# Calculated mean nearest-neighbour distance, density of states near the Fermi level and density for crystals of space group C2/m

What you see in the table are the mean nearest-neighbour distance, density of states near the Fermi level and density of 8 crystals of space group C2/m, calculated with LDA using VASP. Keep in mind that the mean atomic mass comes from the formula, not from the calculations.

| crystal | mean atomic mass (u) | mean nearest-neighbour distance (Å) | DOS within 0.2 eV of the Fermi level (states/eV per atom) | density (g/cm³) |
|---|---|---|---|---|
| CsYAl8 | 43.8 | 2.738 | 0.259 | 3.404 |
| RbYAl8 | 39.0 | 2.716 | 0.276 | 3.112 |
| KYAl8 | 34.4 | 2.700 | 0.297 | 2.797 |
| Al4Ni | 33.3 | 2.487 | 0.349 | 3.878 |
| Al5Co2 | 36.1 | 2.451 | 0.409 | 4.545 |
| BiP6 | 56.4 | 2.351 | 0.402 | 5.137 |
| Ti2FeS4 | 40.0 | 2.278 | 0.519 | 4.636 |
| TiO | 31.9 | 2.003 | 0.408 | 5.204 |

As a rough pattern, crystals with a larger mean nearest-neighbour distance tend to have a lower density of states near the Fermi level, though not every pair follows it. Al5Co2 and BiP6 go against the trend. Al5Co2 has the larger mean nearest-neighbour distance of the two (2.451 Å versus 2.351 Å), but its density of states near the Fermi level of 0.409 states/eV per atom is higher than the 0.402 states/eV per atom we get for BiP6.